Change in volume per atom and distance to the site's neighbours of point defects in crystals that contain germanium, calculated values

The following table reports calculated change in volume per atom and distance to the site's neighbours for 10 point defects in crystals that contain germanium. The calculations were made with PBE, and GPAW was used throughout.

| crystal | crystal structure | defect | change in volume (%) | mean distance to neighbours (Å) |
|---|---|---|---|---|
| Nb5Ge3 | I4/mcm | 16.7% Bi | 4.42 | 2.83 |
| Ti4Si3Ge | P2/m | 16.7% Al, −1% biaxial strain in the (001) plane | 1.09 | 2.79 |
| Si5Ge7 | P3m1 | Bi-doped, cell of 36 atoms | 2.72 | 2.73 |
| WMoSi2Ge2 | P4mm | V-doped, cell of 24 atoms | -0.56 | 2.65 |
| Si2GeSn | Pmm2 | Ga-doped, −2.4% biaxial strain in the (001) plane, cell of 32 atoms | 0.47 | 2.51 |
| SiGe4 | R-3m | Al-doped, cell of 30 atoms | 0.20 | 2.48 |
| Mg2ZnSi2GeP6 | Cm | 16.7% S | 0.29 | 2.41 |
| SiGe | Cm | 16.7% Co | -2.79 | 2.27 |
| Si7GeSn2 | Cm | 3.57% B | -2.33 | 2.19 |
| Si6Ge5C | Pmm2 | B-doped, cell of 24 atoms | -1.23 | 1.99 |

- The change in volume per atom generally increases with the distance to the site's neighbours. Where the distance to the site's neighbours is larger, the change in volume per atom is for the most part larger too.
- An exception is found in V-doped WMoSi2Ge2 and Mg2ZnSi2GeP6 with 16.7% S. The distance to the site's neighbours of V-doped WMoSi2Ge2 is larger (2.65 Å against 2.41 Å), but its change in volume per atom, at -0.56 %, is smaller than that of Mg2ZnSi2GeP6 with 16.7% S, at 0.29 %.
- At the upper end of the range in distance to the site's neighbours stands Nb5Ge3 with 16.7% Bi, with 2.83 Å. At the lower end stands B-doped Si6Ge5C, with 1.99 Å.